For 18 crystals of space group Pm that contain nitrogen, we calculated the density, band gap and lattice parameter b using LDA as implemented in SIESTA 5.4.2, and the results are collected here.

```
crystal       density (g/cm³)  band gap (eV)   b (Å)
Si3Ge2SnN8                4.6           2.58  3.0341
Si3GeSn2N8                4.9           2.09  3.0869
ZrSi2GeSn2N8              5.0           1.51  3.1715
Si3Sn3N8                  5.0           1.45  3.1240
Sc2ZnSnN4                 5.1           0.93  3.4500
Al3Ga2InN6                5.1           2.16  3.1693
ScZnAlSnN4                5.1           1.01  3.3126
ZnAl2SnN4                 5.2           1.03  3.2194
Sc4AlInN6                 5.2           0.76  3.1322
Ba3SrBr2N2                5.4           1.12  3.9826
Al3GaIn4N8                5.9           1.05  3.2944
Al2Ga3In3N8               6.1           1.25  3.2505
In4SbAs2N                 6.1           0.00  4.1345
GaInAsN                   6.1           0.00  3.6607
Al2GaIn5N8                6.3           0.78  3.3404
AlGa3In4N8                6.5           0.75  3.3158
GaInN2                    6.7           0.53  3.3287
HfTiMo2N2                10.1           0.00  2.9684
```

Crystals with a larger band gap tend to have a lower density. The trend does not hold for Al2Ga3In3N8 and Sc2ZnSnN4. Although Al2Ga3In3N8 has the larger band gap (1.25 eV versus 0.93 eV), its density of 6.1 g/cm³ is higher than the 5.1 g/cm³ of Sc2ZnSnN4. On average, the band gap is 2.06 eV for the 3 crystals that contain germanium and 0.85 eV for the others.